We calculated the minimum direct gaps of 10 crystals that contain potassium with PBE as implemented in Elk 10.4.9, and the table that follows reports the values obtained. The geometries entering the calculations had been obtained earlier by relaxation with r2SCAN. The mean atomic mass is included for comparison. It follows from the formula and is not an outcome of the calculations.

```
crystal         structure  mean atomic mass (u)  minimum direct gap (eV)
KBiO2                R-3m                 70.02                     1.77
K2Te         antifluorite                 68.60                     2.23
KAgBr2              P-3m1                 76.69                     2.37
K2MgI4             I4/mmm                 87.16                     2.84
KI              rock salt                 83.00                     3.94
K2ICl              P4/mmm                 60.14                     4.30
KBr             rock salt                 59.50                     4.43
K2MgCl4            I4/mmm                 34.90                     5.19
KCl             rock salt                 37.27                     5.20
KZnF3    cubic perovskite                 32.29                     5.67
```

At the upper end of the minimum direct gap values stands KZnF3 with 5.67 eV, and at the lower end stands KBiO2 with 1.77 eV. A general tendency emerges from the data, in that a lower mean atomic mass is usually found in crystals with a larger minimum direct gap.

One pair that departs from this trend is K2MgI4 and KBiO2. Although the minimum direct gap of K2MgI4 is larger (2.84 eV compared with 1.77 eV), its mean atomic mass of 87.16 u is higher than the 70.02 u found for KBiO2. The same kind of deviation also occurs for KI relative to K2Te, where a larger minimum direct gap (3.94 eV versus 2.23 eV) is accompanied by a mean atomic mass that is higher (83.00 u versus 68.60 u). Along the series KCl 5.20 eV, KBr 4.43 eV, KI 3.94 eV, in which a single element is replaced by the next heavier member of its group, the minimum direct gap falls at every step.